## Table of surface energy and electron affinity for films with (0001) faces

The values in this table are calculated surface energy and electron affinity for 14 films with (0001) faces, obtained with PBE as implemented in Quantum ESPRESSO 7.5.

```
crystal        crystal structure    film  surface energy (J/m²)  electron affinity (eV)
K2O(0001)                    P-3   4.5 Å                   0.01                   1.274
La2O3(0001)                P-3m1  12.4 Å                   0.64                   1.493
Sc2O3(0001)                 R-3c   4.8 Å                   1.39                   1.533
Li2AgP(0001)            P6_3/mmc   3.8 Å                   0.46                   1.960
AlN(0001)               P6_3/mmc  18.8 Å                   0.76                   1.974
Na3Sb(0001)             P6_3/mmc   4.8 Å                   0.27                   2.207
LuF3(0001)                 P-3c1   6.8 Å                   0.53                   2.234
Li3Bi(0001)             P6_3/mmc  17.0 Å                   0.32                   2.374
MgSnO3(0001)                 R-3  19.0 Å                   0.83                   3.398
SrCd2P2(0001)              P-3m1  14.6 Å                   0.42                   3.512
Cu3AgO2(0001)               R-3m  12.5 Å                   0.18                   4.462
Ge3N4(0001)               P6_3/m   6.2 Å                   1.85                   5.120
Te(0001)                  P3_121  11.9 Å                   0.28                   5.273
SnO2(0001)                P3_121  10.6 Å                   0.46                   5.734
```

Of all entries, SnO2(0001) has the largest electron affinity (5.734 eV) and K2O(0001) the smallest (1.274 eV). Here the electron affinity shows no consistent relation to the surface energy.